A table of density of states near the Fermi level and Fermi velocity for crystals with the hcp structure

This table collects calculated density of states near the Fermi level and Fermi velocity for 7 crystals with the hcp structure, obtained with PW91 in FLEUR. Before these calculations, the structures were relaxed with a different method, PBE.

```
crystal  DOS within 0.2 eV of the Fermi level (states/eV per atom)  mean Fermi velocity (×10⁵ m/s)
Cu                                                            0.33                             9.6
Cd                                                            0.34                            11.3
Ru                                                            0.81                             6.7
Zr                                                            1.04                             2.9
Ti                                                            1.10                             2.7
Sc                                                            2.01                             2.3
Ni                                                            2.07                             1.9
```

Among these crystals, the density of states near the Fermi level is highest for Ni (2.07 states/eV per atom) and lowest for Cu (0.33 states/eV per atom). The density of states near the Fermi level and the Fermi velocity tend to move in opposite directions: a higher density of states near the Fermi level usually goes with a lower Fermi velocity. Cd and Cu break the pattern. The density of states near the Fermi level is 0.34 states/eV per atom for Cd and 0.33 states/eV per atom for Cu, yet the Fermi velocity of Cd, 11.3 ×10⁵ m/s, is higher than the 9.6 ×10⁵ m/s of Cu.